We calculate the Fermi velocity, formation energy and mean nearest-neighbour distance of 12 crystals that contain cobalt with PBEsol, using VASP, and collect the results in the table below.

```
crystal	structure	mean Fermi velocity (×10⁵ m/s)	formation energy (eV/atom)	mean nearest-neighbour distance (Å)
CrCo2Ge	Heusler	1.916	-0.145	2.4500
CoNiSe2	R-3m	1.985	-0.020	2.2480
CoNi2Pd	P2/m	2.514	0.077	2.5314
Ta2CoRu	P4/mmm	2.814	-0.193	2.6532
LaNbCoAu	Amm2	2.994	-0.005	2.6353
CoOs	CsCl type	3.017	0.400	2.5099
AlCoCu2	R3m	3.162	-0.010	2.4743
CoGe	R-3m	3.452	-0.087	2.4299
Co2RhIr	P3m1	3.520	0.063	2.4842
Co2AgRh	P3m1	3.779	0.199	2.4874
CoCu2Pt	R3m	3.805	0.040	2.5253
Co2Pd	P-3m1	3.834	0.086	2.4571
```

For these crystals, knowing the formation energy tells us little about the mean nearest-neighbour distance. Among the crystals, Ta2CoRu reaches the largest mean nearest-neighbour distance with 2.6532 Å, while CoNiSe2 shows the smallest mean nearest-neighbour distance with 2.2480 Å.